For 6 films with (001) faces, the mean nearest-neighbour distance and surface energy were calculated with MACE-MPA-0+D3(BJ) in MACE 0.3.16. The results are given below.

| crystal | crystal structure | film | mean nearest-neighbour distance (Å) | surface energy (J/m²) |
|---|---|---|---|---|
| MgSe(001) | rock salt | 10.9 Å | 2.656 | 0.575 |
| KCl(001) | rock salt | 12.5 Å | 3.139 | 0.243 |
| SiGeN2O(001) | P2_1 | 9.6 Å | 1.705 | 1.638 |
| TiO2(001) | C2/m | 6.3 Å | 1.865 | 0.635 |
| CdSb(001) | Pbca | 17.1 Å | 2.808 | 0.516 |
| Na2S(001) | Pnma | 16.6 Å | 2.723 | 0.690 |

There is an inverse tendency: where the mean nearest-neighbour distance is larger, the surface energy is usually lower. The tendency does not hold for Na2S(001) and MgSe(001). Although Na2S(001) has a larger mean nearest-neighbour distance (2.723 Å against 2.656 Å), its surface energy is higher (0.690 J/m² against 0.575 J/m²). The mean nearest-neighbour distance ranges from 1.705 Å for SiGeN2O(001) to 3.139 Å for KCl(001).